# Results for crystals that contain sulfur: band gaps

The following 10 crystals that contain sulfur were calculated with HSEsol in VASP 6.6.1. The table gives their band gaps. All structures had previously been relaxed with PBEsol. Unlike the other columns, the mean atomic mass follows from the formula alone.

```json
[
  {"crystal": "FeS2", "structure": "Pa-3", "mean atomic mass (u)": 39.99, "band gap (eV)": 1.79},
  {"crystal": "Ge5Te2Se2S", "structure": "Cm", "mean atomic mass (u)": 80.84, "band gap (eV)": 0.50},
  {"crystal": "Li6HS2I", "structure": "C2", "mean atomic mass (u)": 23.37, "band gap (eV)": 3.94},
  {"crystal": "InSbTe2S", "structure": "R3m", "mean atomic mass (u)": 104.77, "band gap (eV)": 0.00},
  {"crystal": "CoSbS", "structure": "P2_13", "mean atomic mass (u)": 70.92, "band gap (eV)": 1.30},
  {"crystal": "PdSbS", "structure": "P2_13", "mean atomic mass (u)": 86.75, "band gap (eV)": 0.00},
  {"crystal": "NaBiS2", "structure": "R-3m", "mean atomic mass (u)": 74.02, "band gap (eV)": 2.07},
  {"crystal": "MgPbSeS", "structure": "P3m1", "mean atomic mass (u)": 85.63, "band gap (eV)": 1.55},
  {"crystal": "Zr3TiS8", "structure": "R-3m", "mean atomic mass (u)": 48.17, "band gap (eV)": 0.59},
  {"crystal": "Zr2HfGeS8", "structure": "C222", "mean atomic mass (u)": 57.50, "band gap (eV)": 1.14}
]
```

Crystals that contain antimony, 3 in total, average 0.43 eV in band gap, compared with 1.65 eV for the remaining ones. In general, a higher mean atomic mass goes with a smaller band gap in this table. One exception is NaBiS2 compared with Zr3TiS8. Its mean atomic mass of 74.02 u exceeds the 48.17 u of Zr3TiS8, while its band gap of 2.07 eV is larger than the 0.59 eV of Zr3TiS8.